**Mean nearest-neighbour distance and band gap across films that contain lead**

The numbers in this table are calculated, not measured: mean nearest-neighbour distance and band gap for 8 films that contain lead, from PBEsol runs in CP2K 2026.2.

| crystal | crystal structure | film | mean nearest-neighbour distance (Å) | band gap (eV) |
|---|---|---|---|---|
| Sn3Pb2Sb5(100) | – | 15 Å, Pb at the surface | 3.0623 | 0.00 |
| Ba5In6Pb9(0001) | – | 14 Å, In at the surface | 3.3979 | 0.00 |
| Ba5Pb9Sb6(0001) | – | 14 Å, Sb at the surface | 3.3570 | 0.00 |
| Ir3Ge2Pb(001) | – | 9 Å, Pb at the surface | 2.5099 | 0.00 |
| Y2Pd2Pb(100) | P4/mbm | 11.6 Å | 2.8425 | 0.00 |
| BaPb3(0001) | – | 14 Å, Pb at the surface | 3.4505 | 0.00 |
| Pb2SeS(100) | Pmn2_1 | 6.4 Å | 2.7314 | 0.47 |
| PbF2(001) | – | 8 Å, Pb at the surface | 2.4051 | 4.31 |

Of all crystals in the table, BaPb3(0001) has the largest mean nearest-neighbour distance (3.4505 Å) and PbF2(001) the smallest mean nearest-neighbour distance (2.4051 Å). On the whole, crystals with a larger mean nearest-neighbour distance have a smaller band gap, though not every pair follows this. Not every pair follows it. For Pb2SeS(100) the mean nearest-neighbour distance is 2.7314 Å and for Ir3Ge2Pb(001) it is 2.5099 Å, but the band gap of Pb2SeS(100) (0.47 eV) is larger than that of Ir3Ge2Pb(001) (0.00 eV).